**Calculated volume per atom, band gap on the k-point mesh, formation energy and maximum atomic spin moment of crystals of space group C2/c that contain oxygen**

We calculated the volume per atom, band gap on the k-point mesh, formation energy and maximum atomic spin moment of 19 crystals of space group C2/c that contain oxygen with PBE+U. The runs were done in VASP. The table shows the results. Zero stands for any gap under 0.1 eV.

```
crystal     volume per atom (Å³)  gap on the k-point mesh (eV)  formation energy (eV/atom)  max. spin moment of an atom (μB)
TlCoAsO4                    18.2                           2.2                      -1.496                               2.7
NaCrMo2O8                   11.7                           2.3                      -2.144                               2.9
Mg2Nb2NiO8                  11.4                           3.3                      -2.806                               1.8
Ca3CrNiO6                   11.7                           0.3                      -2.550                               2.9
MgMnGe2O6                   11.8                           1.5                      -2.333                               4.6
CrCdGeO5                    12.2                           0.6                      -1.910                               2.2
Ba3CrPtO6                   16.2                           2.0                      -2.393                               3.7
SrAl2Fe2O7                  14.5                           3.2                      -2.703                               4.2
VTeO4F                      15.2                           1.1                      -1.933                               1.8
NaCo2AgO3                   13.0                           0.6                      -1.105                               2.6
KNaCrO3                     14.3                           1.8                      -2.059                               2.1
CaCoSn2O6                   13.2                           1.2                      -2.157                               2.7
FeGeO3                      11.9                           1.5                      -1.916                               3.8
NaV2CuO6                    14.6                           1.0                      -2.111                               0.0
Zr2Fe3CoO8                  12.5                           2.3                      -2.460                               3.7
CaV2GeO8                    13.7                           2.9                      -2.526                               0.0
SrV4O7                      15.9                           1.3                      -2.561                               1.9
CaCrSnO5                    13.6                           0.6                      -2.311                               2.2
NaFeMo2O8                   15.6                           2.6                      -2.044                               4.3
```

The volume per atom is largest for TlCoAsO4 (18.2 Å³) and smallest for Mg2Nb2NiO8 (11.4 Å³). There is no clear link between the volume per atom and the formation energy here.

For NaCo2AgO3, the volume per atom is 13.0 Å³ and the formation energy is -1.105 eV/atom. For CaCoSn2O6, they are 13.2 Å³ and -2.157 eV/atom. So the volume per atom matches closely, but the formation energy clearly differs. Among the crystals, 4 contain germanium. On average, their volume per atom is 12.4 Å³. The remaining crystals average 14.1 Å³.